Results for crystals that contain yttrium: shear modulus, volume per atom, transverse speed of sound and longitudinal speed of sound

The table lists the shear modulus, volume per atom, transverse speed of sound and longitudinal speed of sound of 11 crystals that contain yttrium, calculated with MACE-MPA-0 in MACE.

```
crystal,structure,shear modulus (GPa),volume per atom (Å³),transverse speed of sound (km/s),longitudinal speed of sound (km/s)
YGaO3,R3c,61,11.76,3.24,5.90
LaYSi2O7,C2,47,14.10,3.32,6.57
YFeNi3Cu,P-6m2,65,14.24,2.95,5.55
Y4PClO4,P2/m,52,17.11,3.33,5.89
YPtSn2,P4/mmm,29,22.28,1.73,3.60
Y3Zn2Cu,P4/mmm,32,22.35,2.38,4.28
Y2Sc2AlInAs6,P2/m,33,22.40,2.49,4.76
Y4CdAgHg2,R-3m,27,25.58,1.83,3.49
La3YCl12,P-6,17,26.67,2.18,3.99
CsYHgS3,Cmcm,16,30.07,1.84,3.18
CaY2Se4,spinel,8,31.39,1.38,3.64
```

Crystals with a higher transverse speed of sound mostly have a higher longitudinal speed of sound as well. CsYHgS3 and CaY2Se4 break the pattern. CsYHgS3 has the higher transverse speed of sound, 1.84 km/s to 1.38 km/s, but its longitudinal speed of sound is lower, 3.18 km/s to 3.64 km/s. The 3 crystals that contain oxygen have a mean transverse speed of sound of 3.30 km/s, the others one of 2.10 km/s. Of all entries, Y4PClO4 reaches the highest transverse speed of sound with 3.33 km/s, while CaY2Se4 stays at 1.38 km/s, the lowest value listed.